### Computed maximum shift of a host atom and defect formation energy of selected silicon vacancies in crystals that contain carbon

Below are the maximum shift of a host atom and defect formation energy of 11 silicon vacancies in crystals that contain carbon. All values were calculated with MACE-MPA-0 in MACE 0.3.16.

<table>
<tr><th>crystal</th><th>crystal structure</th><th>defect</th><th>max. shift of a host atom (Å)</th><th>defect formation energy (eV)</th></tr>
<tr><td>SiC7</td><td>P-42m</td><td>Si vacancy, +0.8% biaxial strain in the (001) plane, cell of 31 atoms</td><td>0.06</td><td>5.476</td></tr>
<tr><td>Nb2WSi3C6</td><td>P3m1</td><td>Si vacancy (site 1 of 3), cell of 47 atoms</td><td>0.16</td><td>5.356</td></tr>
<tr><td>SiC</td><td>P6_3mc</td><td>Si vacancy (site 1 of 2), cell of 31 atoms</td><td>0.19</td><td>5.653</td></tr>
<tr><td>MoSi4C5</td><td>P3m1</td><td>Si vacancy (site 1 of 4), cell of 39 atoms</td><td>0.29</td><td>5.244</td></tr>
<tr><td>Si4Ge11C</td><td>Pm</td><td>Si vacancy (site 1 of 4), cell of 31 atoms</td><td>0.36</td><td>1.597</td></tr>
<tr><td>SiSn3C4</td><td>P-43m</td><td>Si vacancy, cell of 31 atoms</td><td>0.38</td><td>5.560</td></tr>
<tr><td>Si3C</td><td>R-3m</td><td>Si vacancy (next to 1 C), cell of 31 atoms</td><td>0.41</td><td>−0.248</td></tr>
<tr><td>Si2Ge3C3</td><td>P3m1</td><td>Si vacancy (site 2 of 2), cell of 31 atoms</td><td>0.42</td><td>−0.148</td></tr>
<tr><td>Si14GeC</td><td>P-4m2</td><td>Si vacancy (site 3 of 4), cell of 31 atoms</td><td>0.43</td><td>2.244</td></tr>
<tr><td>Si7C</td><td>Amm2</td><td>Si vacancy (site 5 of 5), cell of 31 atoms</td><td>0.52</td><td>1.266</td></tr>
<tr><td>Si3GeC2</td><td>C2</td><td>Si vacancy (next to 3 C and 1 Ge), cell of 35 atoms</td><td>1.79</td><td>0.579</td></tr>
</table>

- As a tendency, the maximum shift of a host atom decreases as the defect formation energy increases, so crystals with a higher defect formation energy mostly show a smaller maximum shift of a host atom.
- The tendency does not hold for the Si vacancy in Si7C and the Si vacancy in Si3C. Although the defect formation energy of the Si vacancy in Si7C is higher (1.266 eV against −0.248 eV), its maximum shift of a host atom is larger (0.52 Å against 0.41 Å).
- For the 4 crystals that contain germanium, the mean maximum shift of a host atom comes to 0.75 Å. The remaining crystals have a mean of 0.29 Å.
- The largest maximum shift of a host atom belongs to the Si vacancy in Si3GeC2, at 1.79 Å, while the Si vacancy in SiC7 has the smallest, at 0.06 Å.

The defects are neutral, and their energies are given for atoms exchanged with the pure elements.